The table lists surface energy, work function and mean nearest-neighbour distance for 14 films with (10-11) faces, all calculated with PBEsol in GPAW.

| crystal | crystal structure | film | surface energy (J/m²) | work function (eV) | mean nearest-neighbour distance (Å) |
|---|---|---|---|---|---|
| HfCu2P2(10-11) | P-3m1 | 8.6 Å | 1.8 | 5.268 | 2.325 |
| Te(10-11) | P3_121 | 17.9 Å | 0.6 | 5.223 | 2.825 |
| Ta2NbC3(10-11) | P-62m | 7.5 Å | 2.4 | 4.868 | 2.059 |
| As3P(10-11) | R-3m | 21.7 Å | 0.4 | 4.451 | 2.407 |
| Ge(10-11) | P6_3/mmc | 9.3 Å | 0.5 | 4.388 | 2.791 |
| PtTe(10-11) | R-3m | 6.8 Å | 0.7 | 4.378 | 2.586 |
| Al(10-11) | R-3m | 5.8 Å | 0.8 | 4.353 | 2.623 |
| GeP3(10-11) | R-3m | 5.1 Å | 0.5 | 4.164 | 2.268 |
| ScB2(10-11) | P6/mmm | 10.7 Å | 2.6 | 3.798 | 1.982 |
| BaGe3(10-11) | P6_3/mmc | 11.5 Å | 0.5 | 3.627 | 2.801 |
| Nb2WMo2(10-11) | R-3m | 11.3 Å | 3.4 | 3.476 | 2.674 |
| Sc(10-11) | hcp | 5.0 Å | 1.3 | 3.372 | 3.019 |
| Y2C(10-11) | R-3m | 6.1 Å | 1.3 | 2.813 | 2.322 |
| LaCu2(10-11) | P6/mmm | 10.5 Å | 1.0 | 2.644 | 2.608 |

For this set, surface energy shows no obvious dependence on work function. HfCu2P2(10-11) has the largest work function of the set, 5.268 eV, while the smallest work function is that of LaCu2(10-11), 2.644 eV. Among the 3 crystals that contain phosphorus, the mean work function comes to 4.628 eV, while the others have a mean of 3.904 eV.